The table lists densities of states near the Fermi level for 13 crystals of space group Cmcm, calculated with LDA in FLEUR MaX-R8.1. The geometries are those relaxed beforehand with PBE. Mean atomic masses come from the chemical formulas, not from the calculations.

```
crystal,DOS within 0.2 eV of the Fermi level (states/eV per atom),mean atomic mass (u)
WSiGe,0.18,94.85
SrPd,0.29,97.02
Au2Pd,0.33,166.79
NaHg,0.39,111.79
SrSi,0.39,57.85
SrAg2Hg,0.40,125.99
CaSi,0.47,34.08
CaSn,0.51,79.39
CaGa,0.55,54.90
Zr3AlN,0.62,62.93
Zr3BiN,0.66,99.33
ZrCu,1.01,77.39
RhRu3,1.05,101.53
```

Of all entries, RhRu3 has the highest density of states near the Fermi level, 1.05 states/eV per atom, and WSiGe the lowest, 0.18 states/eV per atom. The table shows no consistent connection between mean atomic mass and density of states near the Fermi level. Of the crystals listed, 3 contain zirconium. Their mean density of states near the Fermi level is 0.76 states/eV per atom, that of the others 0.46 states/eV per atom.